## Maximum zone-centre phonon frequency without LO shift, Debye temperature and Young's modulus across crystals that contain niobium

This table brings together 10 crystals that contain niobium and reports their maximum zone-centre phonon frequency without LO shift, Debye temperature and Young's modulus, which we compute with PET-OMAD-S in UPET 0.3.1. The mean atomic mass does not come from the calculations but follows directly from the formula.

```
crystal   structure  mean atomic mass (u)  max. phonon at Γ, no LO shift (cm⁻¹)  elastic Debye temperature (K)  Young's modulus (GPa)
NaNbS2     P6_3/mmc                  45.0                                 397.6                            423                    120
Nb3Ag          P2/m                  96.6                                 200.6                            277                    115
NbGaTe2       P-3m1                 104.5                                 226.5                            171                     42
NbVC2           R3m                  42.0                                 645.1                            464                    157
TaNb2C3      I4/mmm                  67.1                                 619.8                            568                    376
TaNbSb2          Pc                 129.3                                 255.3                            304                    170
Nb6CN5         C2/m                  53.3                                 744.1                            617                    359
Ti2Nb4C3      P-3m1                  55.9                                 642.6                            430                    172
NbP         WC type                  61.9                                 363.8                            518                    253
Ti2NbRu3     P4/mmm                  82.0                                 338.0                            416                    229
```

Nb6CN5 has the highest maximum zone-centre phonon frequency without LO shift in the table, 744.1 cm⁻¹, and Nb3Ag the lowest, 200.6 cm⁻¹. As a rule, the crystals with the higher maximum zone-centre phonon frequency without LO shift also show the higher Debye temperature. One exception involves NbVC2 and TaNb2C3. Although NbVC2 has the higher maximum zone-centre phonon frequency without LO shift, with 645.1 cm⁻¹ against 619.8 cm⁻¹, its Debye temperature of 464 K is lower than that of TaNb2C3, 568 K. Of the crystals in the table, 4 contain carbon. Their mean maximum zone-centre phonon frequency without LO shift is 662.9 cm⁻¹, against 297.0 cm⁻¹ for the remainder.